Calculations with SevenNet-l3i5 in SevenNet 0.13.0 give the lattice parameter a and density of the 9 crystals with the half-Heusler structure listed here. The mean atomic mass follows from the formula alone and does not come from the calculations.

```
crystal,a (Å),density (g/cm³),mean atomic mass (u)
YPdBi,6.740,8.77,134.77
ZnCuAs,5.907,6.57,67.95
LiZnP,5.762,3.59,34.43
HfRuSi,6.026,9.34,102.55
DyPdBi,6.730,10.41,159.30
TiCoBi,6.045,9.49,105.26
HgPtSi,6.176,11.95,141.25
YbPdBi,6.775,10.44,162.82
DyPtBi,6.742,12.28,188.85
```

The density ranges from 3.59 g/cm³ for LiZnP to 12.28 g/cm³ for DyPtBi. The mean atomic mass generally follows the density. A higher density usually comes with a higher mean atomic mass, though not in every case. HfRuSi and YPdBi go against this tendency. The density of HfRuSi is higher (9.34 g/cm³ against 8.77 g/cm³), while its mean atomic mass is lower: 102.55 u against 134.77 u. The lower density of YPdBi comes from the room its atoms occupy. Its volume per atom is 25.513 Å³, compared with 18.238 Å³ for HfRuSi, and this more than offsets the heavier atoms, because density is mean atomic mass over volume per atom.